Work function and mean nearest-neighbour distance of single layers

Below are the work function and mean nearest-neighbour distance for 15 single layers, calculated with LDA as implemented in VASP.

| crystal | work function (eV) | mean nearest-neighbour distance (Å) |
|---|---|---|
| Ta3NbS8 | 6.2 | 2.45 |
| FeSe | 4.5 | 2.26 |
| ReMoS4 | 4.7 | 2.37 |
| ReMoTe4 | 4.6 | 2.67 |
| NiSBr | 5.5 | 2.26 |
| VIN | 4.0 | 2.21 |
| NbVTe4 | 5.2 | 2.69 |
| Ge2P2Te | 5.0 | 2.40 |
| As | 4.2 | 2.45 |
| NbVSe4 | 5.7 | 2.48 |
| NbVS4 | 6.2 | 2.35 |
| Nb3I8 | 4.4 | 2.78 |
| HfTeS | 4.9 | 2.62 |
| TiSe2 | 5.5 | 2.51 |
| NbVO4 | 7.7 | 1.93 |

- Sorting by work function tells little about the mean nearest-neighbour distance here, as the two do not appear to be related.
- The 6 crystals that contain niobium have a mean work function of 5.9 eV, against 4.8 eV for the rest.
- The work function is largest for NbVO4, at 7.7 eV, and smallest for VIN, at 4.0 eV.